Crystals of two elements: band gap, effective electron mass and effective hole mass

Calculations with AM05, run in ABINIT, supply the band gap, effective electron mass and effective hole mass of the 7 crystals of two elements in the table. The crystal structures rest on a relaxation with PBEsol, carried out before the present calculations. The formula alone determines the mean atomic mass, so this column is not a calculated result.

| crystal | structure | band gap (eV) | electron mass (mₑ) | hole mass (mₑ) | mean atomic mass (u) |
|---|---|---|---|---|---|
| HgTe | P3_221 | 0.336 | 0.51 | 0.6 | 164.1 |
| MgTe | rock salt | 0.423 | 0.21 | 0.4 | 76.0 |
| ZnTe | P6_222 | 0.503 | 0.06 | 0.1 | 96.5 |
| CaSe | rock salt | 1.907 | 0.38 | 0.4 | 59.5 |
| GaN | wurtzite | 1.970 | 0.17 | 0.4 | 41.9 |
| TiO2 | I4_1/amd | 2.093 | 0.56 | 1.4 | 26.6 |
| BeSe | zinc blende | 2.543 | 0.34 | 0.4 | 44.0 |

The effective electron mass ranges from 0.06 mₑ for ZnTe to 0.56 mₑ for TiO2. Crystals with a larger effective electron mass tend to have a larger effective hole mass as well.

Calculations with AM05 usually yield band gaps smaller than those found by measurement.